## Table of maximum atomic spin moment and lattice parameter a for crystals of space group Fm-3m that contain oxygen

Each row is one of 16 crystals of space group Fm-3m that contain oxygen. The columns give the maximum atomic spin moment and lattice parameter a. These are calculated values, obtained with PBE in VASP.

| crystal | max. spin moment of an atom (μB) | a (Å) |
|---|---|---|
| KCa2OsO6 | 0.362 | 8.49 |
| ZnRePb2O6 | 0.471 | 8.07 |
| Ba2ZnReO6 | 0.733 | 8.19 |
| Sr2MgIrO6 | 0.903 | 7.96 |
| Ba2LaIrO6 | 1.151 | 8.65 |
| BaSrRu2O6 | 1.201 | 8.01 |
| Ba2ZnOsO6 | 1.276 | 8.18 |
| Ba2ZrRuO6 | 1.390 | 8.26 |
| Ba2CaIrO6 | 1.430 | 8.47 |
| BaCaMn2O6 | 2.678 | 7.74 |
| MnPd6O8 | 2.799 | 8.96 |
| MnZn6O8 | 2.802 | 8.62 |
| Mg6FeNiO8 | 3.417 | 8.50 |
| Sr2FeRuO6 | 3.448 | 7.89 |
| FeRuPb2O6 | 3.825 | 7.97 |
| ScMn2SbO6 | 4.565 | 7.98 |

The maximum atomic spin moment does not follow the lattice parameter a in any clear way in these data. Mean lattice parameter a: 7.95 Å for the 3 crystals that contain strontium, 8.31 Å for the others. The largest lattice parameter a belongs to MnPd6O8 (8.96 Å). The smallest lattice parameter a belongs to BaCaMn2O6 (7.74 Å).